On the density of states near the Fermi level, volume per atom and density of crystals that contain tellurium

The table below lists the density of states near the Fermi level, volume per atom and density of 15 crystals that contain tellurium, which I calculated with PBE+D3(BJ) in VASP 6.6.1. The mean atomic mass in the table is not a result of the calculations. It follows directly from the formula.

| crystal | structure | DOS within 0.2 eV of the Fermi level (states/eV per atom) | volume per atom (Å³) | mean atomic mass (u) | density (g/cm³) |
|---|---|---|---|---|---|
| HfPd2Te4Se2 | P3m1 | 0.48 | 23.9 | 118 | 8.2 |
| ZrTiTe2Se2 | P2/m | 0.30 | 24.8 | 92 | 6.2 |
| ZrWTe2Se2 | P3m1 | 0.46 | 23.5 | 115 | 8.1 |
| PtTe | rock salt | 0.53 | 21.0 | 161 | 12.8 |
| SnTeSe | R3m | 0.60 | 27.2 | 108 | 6.6 |
| Ga5Te3S2 | I4/mmm | 0.35 | 22.3 | 80 | 5.9 |
| TaWTe2Se2 | P3m1 | 0.55 | 22.6 | 130 | 9.5 |
| Al2TeSe2 | R3m | 0.21 | 22.7 | 68 | 5.0 |
| NbAsTe2Se2 | P-6m2 | 0.71 | 23.6 | 97 | 6.8 |
| VInTe3 | P3m1 | 0.64 | 29.6 | 110 | 6.2 |
| Ru2TeSe3 | P3m1 | 0.80 | 20.6 | 94 | 7.6 |
| In4Te4SeS | C2/m | 0.34 | 27.8 | 108 | 6.5 |
| GaSbTe2Se | C2/m | 0.34 | 27.2 | 105 | 6.4 |
| ZrSnTe4 | P3m1 | 0.41 | 30.3 | 120 | 6.6 |
| ZrHfVTe6 | Cm | 0.58 | 27.1 | 121 | 7.4 |

I find the highest density for PtTe, at 12.8 g/cm³, and the lowest for Al2TeSe2, at 5.0 g/cm³. Broadly, I see mean atomic mass and density rising and falling together here, in the sense that a higher mean atomic mass tends to come with a higher density. Compare VInTe3 and Ru2TeSe3. The mean atomic mass is 110 u for VInTe3 and 94 u for Ru2TeSe3, the density 6.2 g/cm³ and 7.6 g/cm³. Here the crystal with the higher mean atomic mass has the lower density, contrary to the trend. Although the atoms of VInTe3 are heavier, it is less dense than Ru2TeSe3. The reason is that they take up more room, 29.6 Å³ per atom against 20.6 Å³.